# Surface energy and mean nearest-neighbour distance for a set of films that contain tellurium

Listed here are 14 films that contain tellurium with their surface energy and mean nearest-neighbour distance, each obtained from a PET-MAD-S 1.6 calculation in UPET.

```
crystal            crystal structure    film  surface energy (J/m²)  mean nearest-neighbour distance (Å)
InPb4Te5(100)                 I4/mmm   6.8 Å                   0.45                               3.0276
SiTe2(110)                     I-42d  20.0 Å                   0.44                               2.4927
MgZn2Te3(11-20)                 P3m1   6.5 Å                   0.38                               2.6245
Na2LiTe3(100)                   Cmcm   7.0 Å                   0.34                               2.9843
MgTe(10-10)                 wurtzite   7.9 Å                   0.33                               2.7210
Zn4TeSe2S(11-20)                P3m1  10.2 Å                   0.31                               2.3944
AgInTe2(110)                   I-42d   9.3 Å                   0.29                               2.7528
Cd2TeS(11-20)                    R3m   4.4 Å                   0.25                               2.5468
Zn2HgTe2Se(11-20)               P3m1   8.6 Å                   0.22                               2.5652
Cs2Te(001)                      Pnma   5.7 Å                   0.15                               3.6479
Pb2TeSe(110)                    P4mm  12.7 Å                   0.15                               2.9074
GeTe(100)                  rock salt   6.0 Å                   0.09                               2.7148
SbAsTe2S(010)                   C2/m   4.0 Å                   0.06                               2.4737
TaTe4(100)                    P4/mcc  13.3 Å                   0.05                               2.8880
```

In this table, surface energy and mean nearest-neighbour distance show no clear relation to each other.